**Results for crystals that contain platinum: volume per atom and formation energy**

We calculated the volume per atom and formation energy of 7 crystals that contain platinum. The calculations used PET-OMAD-S and were run in UPET.

```
crystal,volume per atom (Å³),formation energy (eV/atom)
InPt2 (cubic Laves),17.6,-0.21
AuPt (Fd-3m),15.9,0.04
Pt2Ge (P-62m),15.2,-0.38
Pt3W (I4/mmm),15.0,-0.26
GaPt3 (Cu3Au type),14.7,-0.45
PtRuSiGe (P2_1),13.8,-0.49
AlCuPt (Imma),13.2,-0.43
```

The highest formation energy belongs to AuPt, at 0.04 eV/atom. The lowest belongs to PtRuSiGe, at -0.49 eV/atom. Crystals with a higher formation energy mostly have a larger volume per atom as well. AuPt and InPt2 go against this. AuPt has a higher formation energy (0.04 eV/atom against -0.21 eV/atom), yet its volume per atom is smaller (15.9 Å³ against 17.6 Å³).